### Calculated density, maximum zone-centre phonon frequency without LO shift and formation energy for crystals of four elements

Using MACE 0.3.16, the density, maximum zone-centre phonon frequency without LO shift and formation energy of the 15 crystals of four elements collected in this table were computed with MACE-MPA-0.

| crystal | structure | density (g/cm³) | max. phonon at Γ, no LO shift (cm⁻¹) | formation energy (eV/atom) |
|---|---|---|---|---|
| Co2Ni2Pt3Ru | P4mm | 14.509 | 223.57 | −0.030 |
| Ta2NbVC3 | R3m | 10.932 | 656.02 | −0.578 |
| HfTaSi2Ge2 | C2 | 9.673 | 307.70 | −0.375 |
| HfCoNiSi2 | C2/m | 8.628 | 478.49 | −0.767 |
| Sr2OsGeO6 | Fm-3m | 7.249 | 740.62 | −2.049 |
| SrHfTi2O6 | P4/mmm | 6.450 | 775.06 | −2.876 |
| GePbS2O2 | Cmmm | 5.941 | 433.67 | −0.564 |
| LuYSc2O6 | Imm2 | 5.885 | 660.74 | −3.640 |
| InGeSbSe4 | I-4m2 | 5.703 | 138.39 | −0.245 |
| ZrTi2Pb3S9 | P-3m1 | 5.169 | 456.48 | −0.837 |
| TiTaNbAl9 | Fmm2 | 5.070 | 371.56 | −0.395 |
| ZrSi2GeO8 | P-1 | 5.029 | 834.86 | −2.606 |
| TiSnS2O2 | Cmmm | 4.531 | 591.87 | −1.385 |
| ZrNbSi8Ge2 | Amm2 | 4.509 | 335.08 | 0.017 |
| Hf2SiGeO8 | P3m1 | 3.344 | 1024.32 | −2.774 |

The lowest maximum zone-centre phonon frequency without LO shift is found for InGeSbSe4 (138.39 cm⁻¹), the highest maximum zone-centre phonon frequency without LO shift for Hf2SiGeO8 (1024.32 cm⁻¹). In most cases, a higher formation energy goes together with a lower maximum zone-centre phonon frequency without LO shift. An exception is ZrSi2GeO8: its formation energy (−2.606 eV/atom) is higher than that of LuYSc2O6 (−3.640 eV/atom), yet its maximum zone-centre phonon frequency without LO shift, 834.86 cm⁻¹, is higher than that of LuYSc2O6 (660.74 cm⁻¹).